Below are band gap and ionisation energy of 20 films that contain oxygen, calculated with WC using SIESTA. The structures were relaxed with PBEsol beforehand.

```json
[
  {"crystal": "SrWO4(001)", "crystal structure": "I4_1/a", "film": "8.9 Å", "band gap (eV)": 4.370, "ionisation energy (eV)": 6.9},
  {"crystal": "Al2O3(100)", "crystal structure": "C2/m", "film": "5.7 Å", "band gap (eV)": 4.194, "ionisation energy (eV)": 7.1},
  {"crystal": "LiIO3(10-10)", "crystal structure": "P6_3", "film": "4.7 Å", "band gap (eV)": 4.152, "ionisation energy (eV)": 6.3},
  {"crystal": "La2O3(0001)", "crystal structure": "P-3m1", "film": "6.0 Å", "band gap (eV)": 4.136, "ionisation energy (eV)": 5.5},
  {"crystal": "Y2O3(100)", "crystal structure": "–", "film": "11 Å, O at the surface", "band gap (eV)": 3.646, "ionisation energy (eV)": 5.0},
  {"crystal": "BaLa2HfO6(001)", "crystal structure": "P2_1/c", "film": "13.1 Å", "band gap (eV)": 3.249, "ionisation energy (eV)": 3.7},
  {"crystal": "GaPO4(100)", "crystal structure": "I-4", "film": "4.9 Å", "band gap (eV)": 3.063, "ionisation energy (eV)": 8.2},
  {"crystal": "Ba2LaNbO6(010)", "crystal structure": "C2/m", "film": "12.1 Å", "band gap (eV)": 3.006, "ionisation energy (eV)": 4.8},
  {"crystal": "ZnSiO3(001)", "crystal structure": "C2/m", "film": "16.6 Å", "band gap (eV)": 2.878, "ionisation energy (eV)": 7.7},
  {"crystal": "LiNbO3(001)", "crystal structure": "C2/c", "film": "14.7 Å", "band gap (eV)": 2.806, "ionisation energy (eV)": 5.9},
  {"crystal": "La2SO2(11-20)", "crystal structure": "P-3m1", "film": "8.0 Å", "band gap (eV)": 2.477, "ionisation energy (eV)": 3.9},
  {"crystal": "Y10S2O13(100)", "crystal structure": "–", "film": "11 Å, S at the surface", "band gap (eV)": 2.173, "ionisation energy (eV)": 5.3},
  {"crystal": "Mg3Zn2O5(110)", "crystal structure": "I4/mmm", "film": "6.4 Å", "band gap (eV)": 2.015, "ionisation energy (eV)": 4.6},
  {"crystal": "MgZn2O3(100)", "crystal structure": "Cmc2_1", "film": "14.6 Å", "band gap (eV)": 1.853, "ionisation energy (eV)": 6.4},
  {"crystal": "MgTaNbO6(001)", "crystal structure": "P-42_1m", "film": "9.2 Å", "band gap (eV)": 1.786, "ionisation energy (eV)": 7.5},
  {"crystal": "TiO2(001)", "crystal structure": "I4_1/amd", "film": "4.8 Å", "band gap (eV)": 1.771, "ionisation energy (eV)": 6.0},
  {"crystal": "Al2Ga2GeO8(001)", "crystal structure": "C2/m", "film": "22.9 Å", "band gap (eV)": 1.396, "ionisation energy (eV)": 6.8},
  {"crystal": "ZnO(100)", "crystal structure": "P4_2/mnm", "film": "11.1 Å", "band gap (eV)": 1.226, "ionisation energy (eV)": 5.5},
  {"crystal": "Ag2O(111)", "crystal structure": "Pn-3m", "film": "8.2 Å", "band gap (eV)": 0.589, "ionisation energy (eV)": 5.1},
  {"crystal": "TaCrO4(100)", "crystal structure": "Pmn2_1", "film": "9.1 Å", "band gap (eV)": 0.299, "ionisation energy (eV)": 4.9}
]
```

The ionisation energy ranges from 3.7 eV for BaLa2HfO6(001) to 8.2 eV for GaPO4(100). In this set, the band gap shows no clear trend with the ionisation energy. Y2O3(100) and Ag2O(111) have nearly the same ionisation energy (5.0 eV, 5.1 eV) but clearly different band gap: 3.646 eV vs 0.589 eV. The 4 crystals that contain lanthanum have a mean ionisation energy of 4.5 eV, the others 6.2 eV.